### Calculated formation energy and band gap of crystals of space group Fdd2

Listed here are the formation energy and band gap of 6 crystals of space group Fdd2, as obtained from PBEsol calculations run in GPAW. Unlike the other columns, the mean atomic mass is taken from the formula, not from the calculations.

```
crystal  mean atomic mass (u)  formation energy (eV/atom)  band gap (eV)
Sr3Bi4                  157.0                      −0.742           0.00
Sr3Sb4                  107.1                      −0.842           0.17
Sr3As4                   80.4                      −0.959           0.54
Sr3P4                    55.3                      −0.997           0.82
P2Se5                    65.3                       0.126           0.45
Bi2O3                    93.2                      −1.167           1.56
```

No crystal in the table exceeds the formation energy of P2Se5, which is 0.126 eV/atom, and none falls below that of Bi2O3, which is −1.167 eV/atom. In most cases, the crystals with a higher formation energy are those with a smaller band gap.

One exception is P2Se5. Its formation energy is higher than that of Sr3Bi4 (0.126 eV/atom against −0.742 eV/atom), and still its band gap, at 0.45 eV, is larger than that of Sr3Bi4, at 0.00 eV. The formation energy rises throughout the series Sr3P4 −0.997 eV/atom, Sr3As4 −0.959 eV/atom, Sr3Sb4 −0.842 eV/atom, Sr3Bi4 −0.742 eV/atom, in which one element is taken from one row further down the same group each time.